For this report, 15 aluminium vacancies in crystals that contain aluminium were studied. Their defect formation energy and outward shift of the neighbours, as calculated with PET-MAD-S 1.6 in UPET, are shown in the table.

```
crystal     crystal structure                                                                                 defect  defect formation energy (eV)  mean outward shift of neighbours (Å)
AlIr3              Cu3Au type                                                           Al vacancy, cell of 31 atoms                          2.65                                 -0.04
Al2S3                    R-3c                                                           Al vacancy, cell of 39 atoms                          2.49                                  0.05
LiAl2Pt               Heusler                                                           Al vacancy, cell of 31 atoms                          1.46                                 -0.32
Al                   P6_3/mmc                                             Al vacancy (site 1 of 2), cell of 47 atoms                          0.63                                 -0.05
Ti2TaAl8Ru               Amm2                       Al vacancy (next to 6 Al, 2 Ru, 1 Ta and 3 Ti), cell of 35 atoms                          1.91                                 -0.02
Al3Pt2                  P-3m1  Al vacancy (11-fold site), −0.8% biaxial strain in the (0001) plane, cell of 44 atoms                          2.61                                 -0.04
TiTaAl4                  Amm2                                             Al vacancy (site 2 of 4), cell of 35 atoms                          1.58                                 -0.03
Nb6AlGa                  Pm-3                                                           Al vacancy, cell of 31 atoms                          3.55                                 -0.01
Al5GaSb3P3                 Cm                                             Al vacancy (site 3 of 5), cell of 23 atoms                          2.27                                 -0.26
Al4Ag3                 I4/mmm                                   Al vacancy (next to 4 Ag and 8 Al), cell of 34 atoms                          0.71                                 -0.04
AlGa2Sb3                 P3m1                                                           Al vacancy, cell of 23 atoms                          2.56                                 -0.23
Al5CuWMo               P4/mmm                        Al vacancy (next to 6 Al, 2 Cu, 2 Mo and 2 W), cell of 31 atoms                          2.60                                 -0.05
ThAl8Pd4               I4/mmm                                            Al vacancy (10-fold site), cell of 25 atoms                          1.66                                 -0.04
Ti2Al9W                P4/mmm                                             Al vacancy (site 1 of 4), cell of 23 atoms                          0.86                                 -0.05
AlRe2B2                  Cmmm                                                           Al vacancy, cell of 24 atoms                          1.12                                 -0.01
```

For this set of crystals, the defect formation energy does not follow the outward shift of the neighbours in any obvious way. The defect energies are for neutral defects, with atoms exchanged with the pure elements.